Mean nearest-neighbour distance and basal-plane product of resistivity and mean free path of crystals of space group I4/mmm that contain silicon

Listed below are 6 crystals of space group I4/mmm that contain silicon together with their mean nearest-neighbour distance and basal-plane product of resistivity and mean free path, each obtained from a PBEsol calculation in the unnamed code.

```
crystal,mean nearest-neighbour distance (Å),basal-plane product of resistivity and mean free path (×10⁻¹⁶ Ω m²)
HfCo2Si2,2.34,16.13
YRu2Si2,2.51,15.73
LuRu2Si2,2.50,15.01
NbSi2,2.67,11.93
CaPd2Si2,2.56,10.42
Si3Sn,2.84,3.96
```

On balance, a larger basal-plane product of resistivity and mean free path goes with a smaller mean nearest-neighbour distance in this set. An exception is YRu2Si2 compared with LuRu2Si2: although the basal-plane product of resistivity and mean free path of YRu2Si2 is larger (15.73 ×10⁻¹⁶ Ω m² against 15.01 ×10⁻¹⁶ Ω m²), its mean nearest-neighbour distance is larger (2.51 Å against 2.50 Å). At 16.13 ×10⁻¹⁶ Ω m², the basal-plane product of resistivity and mean free path of HfCo2Si2 exceeds that of every other entry, and at 3.96 ×10⁻¹⁶ Ω m², the basal-plane product of resistivity and mean free path of Si3Sn is below all the rest.